# Outward shift of the neighbours, maximum shift of a host atom and maximum gap near the Fermi level in selenium vacancies

The following table gives outward shift of the neighbours, maximum shift of a host atom and maximum gap near the Fermi level for 14 selenium vacancies. Each value is a calculated one. The method is PBE+D3(BJ), and the program is VASP.

| crystal | crystal structure | defect | mean outward shift of neighbours (Å) | max. shift of a host atom (Å) | max. gap near the Fermi level (eV) |
|---|---|---|---|---|---|
| SbSeI | Pnma | Se vacancy, cell of 23 atoms | -0.2 | 0.53 | 1.26 |
| InSe | R3m | Se vacancy (site 2 of 2), cell of 27 atoms | -0.3 | 0.37 | 0.59 |
| GaInSe2 | R3m | Se vacancy (next to 3 In), −1.6% biaxial strain in the (0001) plane, cell of 27 atoms | -0.3 | 0.37 | 0.90 |
| Sb4Se3S3 | Pm | Se vacancy (site 2 of 6), cell of 39 atoms | -0.1 | 0.37 | 0.72 |
| In2SeS | P-6m2 | Se vacancy, cell of 31 atoms | -0.3 | 0.28 | 0.55 |
| In4TeSe2S | P3m1 | Se vacancy (site 1 of 2), cell of 31 atoms | -0.3 | 0.27 | 0.30 |
| AlSbSe3 | P3m1 | Se vacancy (next to 3 Sb), cell of 34 atoms | -0.2 | 0.19 | 0.37 |
| Bi3SbTe4Se2 | R3m | Se vacancy (site 1 of 2), cell of 29 atoms | -0.1 | 0.15 | 0.26 |
| W4TeSe7 | P3m1 | Se vacancy (site 2 of 7), cell of 35 atoms | -0.1 | 0.14 | 0.55 |
| W3MoSe8 | P-6m2 | Se vacancy (site 2 of 4), cell of 35 atoms | -0.1 | 0.09 | 0.69 |
| WMo3Se4S4 | Pm | Se vacancy (site 4 of 4), cell of 23 atoms | -0.1 | 0.07 | 0.32 |
| Sc2TeSe2 | R3m | Se vacancy (6-fold site), −1% biaxial strain in the (0001) plane, cell of 34 atoms | 0.0 | 0.05 | 0.25 |
| MoSeS | P3m1 | Se vacancy (site 2 of 4), cell of 35 atoms | 0.0 | 0.03 | 0.37 |
| WMo3Se3S5 | P3m1 | Se vacancy (site 2 of 3), cell of 35 atoms | 0.0 | 0.03 | 0.31 |

- The maximum shift of a host atom and the maximum gap near the Fermi level tend to rise together. A larger maximum shift of a host atom usually goes with a larger maximum gap near the Fermi level.
- The Se vacancy in Bi3SbTe4Se2 and the Se vacancy in MoSeS break the pattern. The maximum shift of a host atom is 0.15 Å for the Se vacancy in Bi3SbTe4Se2 and 0.03 Å for the Se vacancy in MoSeS. The maximum gap near the Fermi level is 0.26 eV for the Se vacancy in Bi3SbTe4Se2 and 0.37 eV for the Se vacancy in MoSeS, so that of the Se vacancy in Bi3SbTe4Se2 is smaller.
- In this table, the maximum gap near the Fermi level of the Se vacancy in SbSeI is the largest, at 1.26 eV. That of the Se vacancy in Sc2TeSe2 is the smallest, at 0.25 eV.
- The 4 crystals that contain tellurium have a mean maximum gap near the Fermi level of 0.34 eV. The others have a mean of 0.61 eV.